## Films that contain nickel: calculated mean nearest-neighbour distance, density of states near the Fermi level, surface energy and work function

In this example we consider 8 films that contain nickel. For each of them the mean nearest-neighbour distance, density of states near the Fermi level, surface energy and work function were calculated at the r2SCAN level using VASP, and the results are collected in the following table.

```
crystal      crystal structure    film  mean nearest-neighbour distance (Å)  DOS within 0.2 eV of the Fermi level (states/eV per atom)  surface energy (J/m²)  work function (eV)
Zr2Ni(101)              I4/mcm  10.0 Å                                2.625                                                       1.05                   1.86               3.513
ZrNi(010)                 Cmcm   4.9 Å                                2.604                                                       0.93                   1.63               3.580
Ni2Cu3(001)               C2/m  11.8 Å                                2.435                                                       0.93                   2.55               4.520
InNi(110)            CsCl type  13.2 Å                                2.662                                                       0.53                   1.01               4.551
NiCu6(100)                C2/m   8.3 Å                                2.457                                                       0.40                   1.76               4.584
Ni2B(101)               I4/mcm   6.4 Å                                2.018                                                       0.62                   2.50               4.891
NiAs(10-10)          NiAs type  15.6 Å                                2.389                                                       0.52                   0.91               5.026
NiB(001)                  Cmcm   5.9 Å                                1.919                                                       0.32                   2.69               5.222
```

Among these crystals, the density of states near the Fermi level is highest for Zr2Ni(101) and lowest for NiB(001), with values of 1.05 states/eV per atom and 0.32 states/eV per atom respectively. Broadly speaking, the work function decreases as the density of states near the Fermi level increases in this set, so that a higher density of states near the Fermi level generally means a smaller work function. Not every crystal fits this picture. For Ni2B(101) the density of states near the Fermi level is 0.62 states/eV per atom, which is higher than the 0.53 states/eV per atom of InNi(110), but for InNi(110) the work function is 4.551 eV, and that of Ni2B(101), 4.891 eV, is larger.